The table lists 6 crystals of space group F-43m that contain platinum with their formation energy, mean nearest-neighbour distance, minimum optical phonon frequency and maximum zone-centre phonon frequency without LO shift. All values were calculated with PET-OMat-S in UPET 0.3.1.

```
crystal   formation energy (eV/atom)  mean nearest-neighbour distance (Å)  min. optical phonon at Γ (cm⁻¹)  max. phonon at Γ, no LO shift (cm⁻¹)
MnAgPtGe                     -0.0803                                2.752                            83.31                                 176.2
TiMnTlPt                     -0.0620                                2.805                            99.03                                 150.3
CaZrPt4                      -0.8333                                2.837                            13.29                                 240.4
SrZrPt4                      -0.7122                                2.870                            29.52                                 222.3
BaTiPt4                      -0.3681                                2.888                           -82.02                                 205.0
BaZrPt4                      -0.5310                                2.902                           -43.98                                 203.6
```

Here maximum zone-centre phonon frequency without LO shift and formation energy mostly move in opposite directions. A higher maximum zone-centre phonon frequency without LO shift usually comes with a lower formation energy. Compare BaTiPt4 and BaZrPt4. BaTiPt4 has the higher maximum zone-centre phonon frequency without LO shift, 205.0 cm⁻¹ against 203.6 cm⁻¹. But its formation energy, -0.3681 eV/atom, is higher than the -0.5310 eV/atom of BaZrPt4. The formation energy ranges from -0.8333 eV/atom for CaZrPt4 to -0.0620 eV/atom for TiMnTlPt. The series CaZrPt4 -0.8333 eV/atom, SrZrPt4 -0.7122 eV/atom, BaZrPt4 -0.5310 eV/atom changes one element at a time, down a single group. The formation energy grows steadily along it. For the 3 crystals that contain zirconium, the formation energy averages -0.6922 eV/atom. For all the others it averages -0.1701 eV/atom.

Read the minus signs with care. A negative entry here is an imaginary frequency, and it tells us that the structure is unstable as it stands.